Here are 8 crystals of space group P1 that contain nitrogen with their mean nearest-neighbour distance and density, calculated with PET-OMAD-S using UPET. The mean atomic mass in the table is not a calculated result. It follows directly from the formula.

```
crystal	mean nearest-neighbour distance (Å)	mean atomic mass (u)	density (g/cm³)
HfSi2Ge2SnN8	1.8004	44	6.2
ZrHf2Si3N8	1.8013	46	6.6
Zn4Si2GeSnN8	1.8549	39	5.7
Zn4SiGe3N8	1.8560	39	5.5
Mg4SiGe2SnN8	1.8921	31	4.3
Al2GaInN4	1.9333	37	5.2
Y2AlGa2InN6	1.9910	45	5.5
Ta3Nb3P2N4	2.2609	78	10.4
```

Ta3Nb3P2N4 has the highest density in the table, at 10.4 g/cm³, and Mg4SiGe2SnN8 the lowest, at 4.3 g/cm³. Broadly speaking, a crystal with a higher mean atomic mass also has a higher density, but the pattern is not strict. Y2AlGa2InN6 and Zn4Si2GeSnN8 go the other way. The mean atomic mass is 45 u for Y2AlGa2InN6 and 39 u for Zn4Si2GeSnN8, so higher for Y2AlGa2InN6, but the density of Y2AlGa2InN6 is lower, 5.5 g/cm³ against 5.7 g/cm³. It may look odd that Y2AlGa2InN6 is less dense than Zn4Si2GeSnN8 when its atoms are heavier. They just take up more room, 13.6 Å³ per atom against 11.3 Å³, and density is mass divided by that volume.